### Results for crystals of space group Fm-3m that contain nickel: lattice parameter a and density

Calculations with MEAM in LAMMPS 22 Jul 2025 give the lattice parameter a and density listed below for 8 crystals of space group Fm-3m that contain nickel. The mean atomic mass follows from the chemical formula alone and is not a result of the calculations.

```
crystal   a (Å)  density (g/cm³)  mean atomic mass (u)
Ni3Pd    5.7791             9.72                 70.62
Co7Ni    7.0660             8.87                 58.90
CoNi7    7.0504             8.90                 58.72
FeCoNi6  7.0863             8.72                 58.37
FeNi3    5.6508             8.54                 57.98
MnFeNi6  7.1185             8.52                 57.87
CrNi3    5.6215             8.53                 57.02
Fe3Ni    5.7141             8.05                 56.56
```

The density ranges from 8.05 g/cm³ for Fe3Ni to 9.72 g/cm³ for Ni3Pd. As a general tendency, the mean atomic mass is higher where the density is higher. An exception is found in CoNi7 and Co7Ni: although the density of CoNi7 is higher (8.90 g/cm³ against 8.87 g/cm³), its mean atomic mass is lower than that of Co7Ni (58.72 u against 58.90 u). For any crystal, the density follows from the mean atomic mass and the volume per atom: the former divided by the latter, in u per Å³, and multiplied by 1.6605 to obtain g/cm³. Averaged over the 4 crystals that contain iron, the density is 8.46 g/cm³. For the remaining crystals the mean is 9.00 g/cm³.